## Density, band gap and volume per atom of crystals that contain cadmium

LDA calculations in CP2K give the density, band gap and volume per atom of the 12 crystals that contain cadmium listed here. Unlike the other columns, the mean atomic mass comes from the formula alone.

```
crystal,structure,density (g/cm³),band gap (eV),mean atomic mass (u),volume per atom (Å³)
CdCoB2,Amm2,7.6,0.000,48,10.5
Al3Cd5,F222,7.0,0.000,80,19.2
MgZnCdHg3Te6,P1,6.7,0.237,131,32.5
Cd3HgSe4,Pm,6.4,0.000,107,27.7
Cd4SnSeS4,R3m,6.2,0.000,78,20.6
ZnCdO2,Cmmm,6.1,0.000,52,14.2
CdSnAs2,R3m,5.8,0.000,95,27.4
CdSiSbN,P3m1,5.7,0.000,69,20.2
Cd4TeS3,Pmm2,5.3,0.296,84,26.4
MgCdTe2,P-4m2,4.9,1.392,98,33.3
CdZnS2,P-4m2,4.7,1.264,60,21.4
RbCdBr3,cubic perovskite,4.6,0.565,88,31.5
```

At 33.3 Å³, the volume per atom of MgCdTe2 is the largest in the table. At 10.5 Å³, that of CdCoB2 is the smallest. In most cases, the crystals with the higher mean atomic mass also have the larger volume per atom.

Against this tendency, Al3Cd5 has a higher mean atomic mass than CdZnS2 (80 u against 60 u) and yet a smaller volume per atom (19.2 Å³ against 21.4 Å³). For the 3 crystals that contain tellurium, the mean volume per atom is 30.7 Å³. For the rest it is 21.4 Å³. Whether each of these crystals can actually be made is not shown by such calculations, and some are known only on paper.